Listed below are 18 films with (100) faces that contain sulfur together with their electron affinity, ionisation energy and minimum direct gap, as calculated in VASP 6.6.1 at the r2SCAN level. The geometries used here come from an earlier relaxation with PBE.

| crystal | crystal structure | film | electron affinity (eV) | ionisation energy (eV) | minimum direct gap (eV) |
|---|---|---|---|---|---|
| Li3PS4(100) | I-42m | 14.0 Å | 3.7 | 6.0 | 2.35 |
| NaBiS2(100) | Fdd2 | 10.2 Å | 3.9 | 5.1 | 1.22 |
| In2SeS(100) | Pmn2_1 | 8.2 Å | 4.3 | 6.0 | 1.66 |
| CdBiS2Br(100) | C2/m | 13.2 Å | 4.3 | 5.3 | 1.11 |
| Pb5SeS4(100) | Immm | 8.6 Å | 3.4 | 4.8 | 1.68 |
| Zr3S2O4(100) | – | 7 Å, S at the surface | 5.2 | 6.9 | 1.70 |
| Mg4ZnS5(100) | C2/m | 15.9 Å | 3.5 | 5.2 | 1.70 |
| AuPS4(100) | I-4 | 16.4 Å | 5.6 | 5.9 | 0.35 |
| Cd3Se2S(100) | Imm2 | 6.5 Å | 4.1 | 6.0 | 1.92 |
| Ti2SO3(100) | – | 9 Å, S at the surface | 6.2 | 6.5 | 0.31 |
| RuGeS(100) | Pmn2_1 | 5.9 Å | 4.5 | 4.7 | 0.25 |
| MgBe2Pb2S5(100) | C2/m | 6.4 Å | 4.6 | 5.6 | 1.79 |
| Si3SO5(100) | – | 13 Å, S at the surface | 3.6 | 4.5 | 1.85 |
| Sn2SeS(100) | Pmn2_1 | 8.2 Å | 4.1 | 5.3 | 1.25 |
| Al2SeS(100) | Pmn2_1 | 3.7 Å | 3.3 | 5.8 | 2.63 |
| Cd3TeSeS(100) | Imm2 | 4.4 Å | 3.6 | 5.6 | 1.97 |
| CoSbS(100) | Pmn2_1 | 3.6 Å | 4.6 | 5.0 | 0.39 |
| Mg5Te2S3(100) | I-4m2 | 8.6 Å | 3.0 | 5.7 | 2.68 |

The electron affinity and the minimum direct gap tend to move in opposite directions: a larger electron affinity mostly goes with a smaller minimum direct gap. The trend does not hold for MgBe2Pb2S5(100) and NaBiS2(100). Although the electron affinity of MgBe2Pb2S5(100) is larger (4.6 eV against 3.9 eV), its minimum direct gap of 1.79 eV is larger than the 1.22 eV of NaBiS2(100). The minimum direct gap ranges from 0.25 eV for RuGeS(100) up to 2.68 eV for Mg5Te2S3(100).